Calculated values of surface energy and mean nearest-neighbour distance are given below for 9 films that contain silicon. All calculations used PET-OMAD-S and were run in UPET.

| crystal | crystal structure | film | surface energy (J/m²) | mean nearest-neighbour distance (Å) |
|---|---|---|---|---|
| SnSiO4(110) | I4_1/amd | 7.0 Å | 1.19 | 1.730 |
| Si2C(010) | C2/m | 9.7 Å | 1.43 | 1.757 |
| SiGeO4(010) | Pc | 21.2 Å | 1.50 | 1.654 |
| HfSiC2(11-20) | R3m | 8.2 Å | 1.51 | 1.930 |
| VSiC2(11-20) | R3m | 4.6 Å | 2.28 | 1.834 |
| PtIrSi2(010) | Pmc2_1 | 12.0 Å | 2.35 | 2.365 |
| TiRuSi(001) | Pnma | 10.9 Å | 2.40 | 2.417 |
| TiSi(100) | Pnma | 13.1 Å | 2.49 | 2.454 |
| NbIrSi(100) | Pnma | 9.6 Å | 3.32 | 2.463 |

The data suggest that the mean nearest-neighbour distance is generally larger for crystals with a higher surface energy. Compare SiGeO4(010) with SnSiO4(110): surface energy 1.50 J/m² against 1.19 J/m², mean nearest-neighbour distance 1.654 Å against 1.730 Å. Here the higher surface energy comes with a smaller mean nearest-neighbour distance, contrary to the tendency.